The table below lists the substitution energy, change in volume per atom and distance to the site's neighbours of 6 rhenium-doped crystals, all calculated with SevenNet-0 in SevenNet 0.13.0.

| crystal | crystal structure | defect | substitution energy (eV) | change in volume (%) | mean distance to neighbours (Å) |
|---|---|---|---|---|---|
| MgO | rock salt | Re-doped, cell of 54 atoms | 7.713 | 0.851 | 2.229 |
| ZnS | P6_3mc | Re-doped, cell of 48 atoms | 3.498 | 0.171 | 2.306 |
| GaP | zinc blende | Re-doped, cell of 32 atoms | 1.823 | -0.321 | 2.272 |
| WN | WC type | Re-doped, cell of 36 atoms | 0.993 | 0.161 | 2.244 |
| Ir3W | P6_3/mmc | Re-doped, cell of 24 atoms | 0.801 | -0.097 | 2.772 |
| IrO2 | P4_2/mnm | Re-doped, cell of 24 atoms | -2.069 | 0.516 | 1.946 |

As a general pattern, the distance to the site's neighbours tends to be smaller where the change in volume per atom is larger. Some crystals may not follow it. Not every pair follows it. Compare Re-doped MgO and Re-doped IrO2: the change in volume per atom of Re-doped MgO is 0.851 %, that of Re-doped IrO2 is 0.516 %, but for the distance to the site's neighbours we find 2.229 Å for Re-doped MgO and 1.946 Å for Re-doped IrO2, so the distance to the site's neighbours of Re-doped MgO is larger. The largest distance to the site's neighbours belongs to Re-doped Ir3W, at 2.772 Å. At the other end sits Re-doped IrO2, whose distance to the site's neighbours of 1.946 Å is the smallest in the table. The defects are neutral, and their energies are for atoms exchanged with the pure elements.